For 13 crystals of space group Pm-3n, the density, formation energy and lattice parameter a were calculated with r2SCAN, using GPAW, and the results are collected in the following table. The column of mean atomic masses was derived from the formulas, not from the calculations.

| crystal | density (g/cm³) | formation energy (eV/atom) | a (Å) | mean atomic mass (u) |
|---|---|---|---|---|
| Ta3Sb | 15.0 | -0.164 | 5.2750 | 166.2 |
| Ta3Ga | 14.7 | -0.120 | 5.1711 | 153.1 |
| Nb3Pb | 10.5 | 0.002 | 5.3505 | 121.5 |
| Nb3Pt | 11.4 | -0.449 | 5.1720 | 118.4 |
| V3Pb | 9.5 | 0.139 | 5.0063 | 90.0 |
| Nb3Ge | 8.6 | -0.337 | 5.1441 | 87.8 |
| V3Ir | 10.5 | -0.553 | 4.7725 | 86.3 |
| Ti3Hg | 8.2 | -0.135 | 5.1774 | 86.0 |
| Nb3Co | 8.7 | -0.015 | 5.0549 | 84.4 |
| Ti3Ag | 6.2 | 0.014 | 5.1159 | 62.9 |
| V3Ga | 6.8 | -0.218 | 4.7754 | 55.6 |
| Ti3Ge | 5.6 | -0.437 | 5.0329 | 54.1 |
| V3Si | 5.8 | -0.496 | 4.6977 | 45.2 |

The mean atomic mass and the lattice parameter a are seen to rise together in most cases, so that crystals with a higher mean atomic mass tend to show a larger lattice parameter a. Exceptions do occur. For V3Pb, a mean atomic mass of 90.0 u is found together with a lattice parameter a of 5.0063 Å, and for Ti3Hg, a mean atomic mass of 86.0 u together with a lattice parameter a of 5.1774 Å. Thus V3Pb has the higher mean atomic mass, but its lattice parameter a is smaller.

A further exception is given by V3Ir and Ti3Ag: V3Ir has the higher mean atomic mass (86.3 u against 62.9 u), yet its lattice parameter a of 4.7725 Å is smaller than the 5.1159 Å found for Ti3Ag. Averaged over the 4 crystals that contain vanadium, the lattice parameter a comes to 4.8130 Å, against 5.1660 Å for the crystals that do not. The lattice parameter a ranges from 4.6977 Å for V3Si to 5.3505 Å for Nb3Pb.